## Films with (110) faces that contain oxygen, calculated electron affinity, band gap, ionisation energy and mean nearest-neighbour distance

The table lists electron affinity, band gap, ionisation energy and mean nearest-neighbour distance for 7 films with (110) faces that contain oxygen. All values were calculated at the LDA level with SIESTA.

```
crystal         crystal structure                    film  electron affinity (eV)  band gap (eV)  ionisation energy (eV)  mean nearest-neighbour distance (Å)
MgO(110)                rock salt                  13.5 Å                    2.39            2.2                    4.60                                2.049
MgZnO2(110)                P4/mmm                   8.5 Å                    3.02            1.6                    4.63                                2.086
HfSiO4(110)              I4_1/amd                   7.0 Å                    3.75            4.3                    8.04                                1.713
Zr2Sn3O10(110)                  –  7 Å, Zr at the surface                    4.14            1.8                    5.95                                1.995
Hf2Sn3O10(110)                  –  7 Å, Hf at the surface                    4.57            1.6                    6.19                                1.979
Mg3Zn2O5(110)                   –  7 Å, Zn at the surface                    4.72            1.0                    5.75                                2.038
SnO2(110)                  rutile                  10.1 Å                    6.92            0.6                    7.50                                2.032
```

In this table, the ionisation energy tends to drop as the mean nearest-neighbour distance rises. Compare MgZnO2(110) (mean nearest-neighbour distance 2.086 Å, ionisation energy 4.63 eV) with MgO(110) (mean nearest-neighbour distance 2.049 Å, ionisation energy 4.60 eV). Here the crystal with the larger mean nearest-neighbour distance has the higher ionisation energy. The mean nearest-neighbour distance of Mg3Zn2O5(110) (2.038 Å) is close to that of SnO2(110) (2.032 Å). The ionisation energy, however, is 5.75 eV for Mg3Zn2O5(110) and 7.50 eV for SnO2(110).